Work function and density of states near the Fermi level of films with (100) faces

The rows hold 11 films with (100) faces. Their work function and density of states near the Fermi level are calculated values, obtained with LDA in CP2K 2026.2. PBE was used for the relaxation that preceded these calculations.

| crystal | crystal structure | film | work function (eV) | DOS within 0.2 eV of the Fermi level (states/eV per atom) |
|---|---|---|---|---|
| ScCu3(100) | I4/mmm | 3.9 Å | 3.6 | 0.8 |
| Zr2Zn(100) | I4/mmm | 4.9 Å | 3.7 | 1.2 |
| LaNi2P2(100) | I4/mmm | 4.0 Å | 3.8 | 0.6 |
| CaMnBi2(100) | P4/nmm | 9.1 Å | 4.0 | 0.7 |
| Mn2Al5(100) | P4/mbm | 13.2 Å | 4.1 | 0.6 |
| TiMoN(100) | I-4m2 | 6.4 Å | 4.2 | 0.9 |
| LaCu2Sn2(100) | P4/nmm | 9.0 Å | 4.3 | 0.6 |
| TiNiGe2(100) | Pmn2_1 | 9.8 Å | 4.4 | 0.6 |
| TiAl3(100) | I4/mmm | 7.7 Å | 4.4 | 0.8 |
| InNi2Sb(100) | Pmn2_1 | 3.8 Å | 4.4 | 1.0 |
| FeNi(100) | C2/m | 8.2 Å | 4.9 | 1.1 |

No clear link between work function and density of states near the Fermi level appears here.